## Table of volume per atom and density for crystals of two elements

Calculated values of the volume per atom and density follow for 11 crystals of two elements. The method is r2SCAN, and the program is ABINIT 10.8.3.

<table>
<tr><th>crystal</th><th>structure</th><th>volume per atom (Å³)</th><th>density (g/cm³)</th></tr>
<tr><td>MoS2</td><td>P-3m1</td><td>18.93</td><td>4.7</td></tr>
<tr><td>MoSi2</td><td>I4/mmm</td><td>13.38</td><td>6.3</td></tr>
<tr><td>PtS2</td><td>CdI2 type</td><td>19.16</td><td>7.5</td></tr>
<tr><td>PtSn</td><td>NiAs type</td><td>20.38</td><td>12.8</td></tr>
<tr><td>CuAu</td><td>R-3m</td><td>14.97</td><td>14.4</td></tr>
<tr><td>NbRh</td><td>P4/mmm</td><td>15.67</td><td>10.4</td></tr>
<tr><td>PdTe</td><td>NiAs type</td><td>22.11</td><td>8.8</td></tr>
<tr><td>Ta2N</td><td>CdI2 type</td><td>13.42</td><td>15.5</td></tr>
<tr><td>RbAu</td><td>CsCl type</td><td>34.41</td><td>6.8</td></tr>
<tr><td>MoS2</td><td>R-3m</td><td>18.83</td><td>4.7</td></tr>
<tr><td>TiAl3</td><td>Pmm2</td><td>16.02</td><td>3.3</td></tr>
</table>

The volume per atom ranges from 13.38 Å³ for MoSi2 to 34.41 Å³ for RbAu. The volume per atom does not follow the density in any evident way in this table. Density is determined by the mean atomic mass and the volume per atom alone: it is their quotient. Taking u for mass and Å³ for volume, the factor 1.6605 converts the result to g/cm³.